**The substitution energy, maximum atomic spin moment and distance to the site's neighbours of chromium-doped crystals**

The table lists the substitution energy, maximum atomic spin moment and distance to the site's neighbours of 20 chromium-doped crystals. All values were calculated with r2SCAN in the unnamed plane-wave code.

```
crystal,crystal structure,defect,substitution energy (eV),max. spin moment of an atom (μB),mean distance to neighbours (Å)
TiNiO3,R-3,"Cr-doped, cell of 40 atoms",-1.6,2.4,2.002
SnSiO4,Cmmm,"Cr-doped, cell of 24 atoms",-1.1,1.8,1.928
MoN,WC type,"Cr-doped, cell of 36 atoms",-0.6,2.7,2.202
Rb4Ni3Pd3S8,C2,"Cr-doped, cell of 36 atoms",-0.5,3.2,2.374
Ni,fcc,"Cr-doped, cell of 27 atoms",0.3,2.6,2.470
Fe2Co3Ge,P-3m1,"Cr-doped, cell of 36 atoms",0.3,3.2,2.525
Cu,fcc,"Cr-doped, cell of 27 atoms",0.7,3.5,2.561
Cu2ZnSnS4,I-42m,"Cr-doped, cell of 40 atoms",0.7,3.4,2.380
MnPd,CsCl type,"Cr-doped, cell of 32 atoms",0.8,4.3,2.711
CdSe,wurtzite,"Cr-doped, cell of 36 atoms",1.0,3.7,2.541
MnGa2Se4,I-4,"Cr-doped, cell of 35 atoms",1.1,4.4,2.519
ZnS,wurtzite,"Cr-doped, cell of 36 atoms",1.2,3.5,2.387
Rh2WO6,P4_2/mnm,"Cr-doped, cell of 36 atoms",1.6,2.0,1.937
Mg2VO4,spinel,"Cr-doped, cell of 28 atoms",1.6,1.7,1.798
Si,diamond,"Cr-doped, cell of 54 atoms",2.4,2.6,2.411
SiC,P6_3mc,"Cr-doped, cell of 48 atoms",2.4,1.8,1.948
TiN,rock salt,"Cr-doped, cell of 32 atoms",2.5,2.3,2.091
SiO2,P4_2/mnm,"Cr-doped, cell of 48 atoms",2.7,1.8,1.868
MgO,rock salt,"Cr-doped, cell of 54 atoms",3.0,3.3,2.150
Ta2O5,Cmmm,"Cr-doped, cell of 28 atoms",5.1,0.9,1.882
```

In distance to the site's neighbours, Cr-doped MnPd leads the table with 2.711 Å. Cr-doped Mg2VO4 comes last with 1.798 Å. Where the distance to the site's neighbours is larger, the maximum atomic spin moment is mostly larger too. Cr-doped Ni is an exception. Its distance to the site's neighbours is larger than that of Cr-doped MgO, 2.470 Å against 2.150 Å. Yet its maximum atomic spin moment is smaller, 2.6 μB against 3.3 μB. Cr-doped Fe2Co3Ge and Cr-doped ZnS form another exception. Cr-doped Fe2Co3Ge has the larger distance to the site's neighbours, 2.525 Å against 2.387 Å. Its maximum atomic spin moment is nonetheless smaller, 3.2 μB against 3.5 μB. Split the table in two. The 7 crystals that contain oxygen average 1.938 Å in distance to the site's neighbours. The others average 2.394 Å.

The defects are neutral. Their energies are for atoms exchanged with the pure elements.